For 12 crystals of four elements I computed the volume per atom and density with PBE+D3(BJ). The calculations were carried out in VASP 6.6.1, and the table summarizes the results. Unlike the other columns, the mean atomic mass is not a result of the calculations but is fixed by the formula.

```
crystal       structure  mean atomic mass (u)  volume per atom (Å³)  density (g/cm³)
CsRbCd2Br6        Fm-3m                    92                33.717             4.54
Ta3Bi3Te4Se2       P3m1                   153                27.363             9.30
Hf3Te2SeS3         P31m                   107                24.600             7.24
Zn2Cd2TeS3         P3m1                    72                24.241             4.96
CuSbBr2F2        Pmn2_1                    64                20.011             5.30
ReW2SnS8           P3m1                    77                18.518             6.94
ScCuBr2F2          P4mm                    51                18.498             4.58
ScNbP2Cl2            Pm                    45                18.083             4.14
VW2MoS8            Pmm2                    64                17.076             6.25
Ta2PN2F              Pc                    73                13.366             9.11
SiGeN2O              Cm                    29                12.935             3.72
InB7P2N6             Cm                    21                10.928             3.20
```

Crystals with a higher mean atomic mass tend to have a higher density as well, although the trend is not strict. The trend breaks down for CsRbCd2Br6 relative to VW2MoS8. Its mean atomic mass is higher, at 92 u against 64 u, but its density is lower, at 4.54 g/cm³ against 6.25 g/cm³.

The volume per atom of CsRbCd2Br6 is 33.717 Å³, against 17.076 Å³ for VW2MoS8. This difference is why CsRbCd2Br6 is the less dense crystal, even though its atoms are the heavier ones. Of the crystals in the table, 3 contain tellurium. Their density averages 7.17 g/cm³, against 5.31 g/cm³ for all others.